The table below lists the mean nearest-neighbour distance and density of 16 crystals that contain magnesium, as calculated with PET-OMat-S in UPET. Unlike the other columns, the mean atomic mass derives from the chemical formula alone.

| crystal | mean atomic mass (u) | mean nearest-neighbour distance (Å) | density (g/cm³) |
|---|---|---|---|
| Ba3Mg2Bi3 (P-4m2) | 135.9 | 3.49 | 5.635 |
| Y2Mg3Cd5 (Amm2) | 81.3 | 2.86 | 5.433 |
| MgGeBiP (R3m) | 84.2 | 2.60 | 5.187 |
| MgZn3Se4 (P3m1) | 67.0 | 2.49 | 4.554 |
| MgZnTe2 (R3m) | 86.2 | 2.71 | 4.468 |
| MgZnTeSe (Pmm2) | 74.1 | 2.59 | 4.310 |
| Mg2CdCu3P4 (P-42m) | 47.6 | 2.43 | 4.288 |
| Mg2Mn2N (P4/mmm) | 34.5 | 2.20 | 4.042 |
| Mg3Mn2CdO6 (Cm) | 32.6 | 2.04 | 3.992 |
| Mg2As2O7 (C2/m) | 28.2 | 1.78 | 3.805 |
| MgFeF4 (Cmmm) | 26.0 | 2.02 | 3.577 |
| Mg6AgSb (Amm2) | 46.9 | 2.96 | 3.501 |
| Mg3Zn3Cd2S8 (Cmm2) | 46.9 | 2.43 | 3.434 |
| MgSc2C2 (P-3m1) | 27.6 | 2.36 | 3.395 |
| MgAl3B8 (Pmmm) | 16.0 | 1.95 | 3.044 |
| Mg4Se3S (R3m) | 45.8 | 2.54 | 2.927 |

The largest mean nearest-neighbour distance in the table belongs to Ba3Mg2Bi3 (3.49 Å). The smallest belongs to Mg2As2O7 (1.78 Å). The data indicate that mean nearest-neighbour distance and mean atomic mass tend to increase together. A larger mean nearest-neighbour distance is mostly accompanied by a higher mean atomic mass. One exception is Mg6AgSb, compared with MgZnTeSe. Although the mean nearest-neighbour distance of Mg6AgSb is larger (2.96 Å against 2.59 Å), its mean atomic mass (46.9 u) is lower than that of MgZnTeSe (74.1 u).